## Table of minimum optical phonon frequency, formation energy and maximum zone-centre phonon frequency without LO shift for crystals that contain carbon

The table lists minimum optical phonon frequency, formation energy and maximum zone-centre phonon frequency without LO shift for 7 crystals that contain carbon, calculated at the LDA level with CP2K 2026.2.

```
crystal              min. optical phonon at Γ (cm⁻¹)  formation energy (eV/atom)  max. phonon at Γ, no LO shift (cm⁻¹)
Sn2C (antifluorite)                           -156.8                        1.63                                   114
CdNi3C (Pm-3m)                                 128.2                       -0.03                                   569
Si2GeC (P3m1)                                  115.2                        0.37                                   720
ZrSi2Ge2C (Imm2)                                89.1                        0.13                                   747
Si2SnC3 (I-4m2)                                199.0                        0.20                                   814
GeSn2C2 (Imm2)                                 -34.7                        0.79                                   841
Si5C7 (Amm2)                                  -171.0                        0.73                                  1320
```

In general, the formation energy is lower where the minimum optical phonon frequency is higher. Compare Sn2C with Si5C7: the minimum optical phonon frequency is -156.8 cm⁻¹ against -171.0 cm⁻¹, while the formation energy is 1.63 eV/atom against 0.73 eV/atom, so the formation energy of Sn2C is higher despite its higher minimum optical phonon frequency.

Sn2C has the highest formation energy in the table (1.63 eV/atom), and CdNi3C has the lowest formation energy (-0.03 eV/atom). The mean formation energy is 0.87 eV/atom for the 3 crystals that contain tin and 0.30 eV/atom for all others. Where the phonon table shows a negative frequency, the frequency is imaginary. This indicates that the crystal is not stable in the listed structure.